Table of lattice parameter a and density: crystals of space group P3m1 that contain sulfur

Using SIESTA at the LDA level, I obtained the lattice parameter a and density of 10 crystals of space group P3m1 that contain sulfur, as listed below. Unlike the other columns, the mean atomic mass comes from the formula and not from any calculation.

```
crystal      a (Å)  mean atomic mass (u)  density (g/cm³)
Co2SeS        3.48                    57              6.1
Ga4Cu4Se5S3   3.76                    64              5.2
TaWSn2S8      3.38                    72              6.2
MgHgS2        4.09                    72              5.2
ZrWSeS3       3.35                    75              6.4
TaMoSeS3      3.24                    75              6.9
WMoSeS3       3.16                    76              7.1
Cd2TeS        4.30                    96              5.6
Mo4Te5SeS2    3.38                    97              7.4
WMoTe2S2      3.31                   100              8.2
```

I find the largest lattice parameter a for Cd2TeS (4.30 Å) and the smallest for WMoSeS3 (3.16 Å). In most cases, the crystal with the higher density has the smaller lattice parameter a. I note an exception in Mo4Te5SeS2 and TaMoSeS3: Mo4Te5SeS2 has the higher density (7.4 g/cm³, against 6.9 g/cm³ for TaMoSeS3), while its lattice parameter a of 3.38 Å is larger than the 3.24 Å of TaMoSeS3.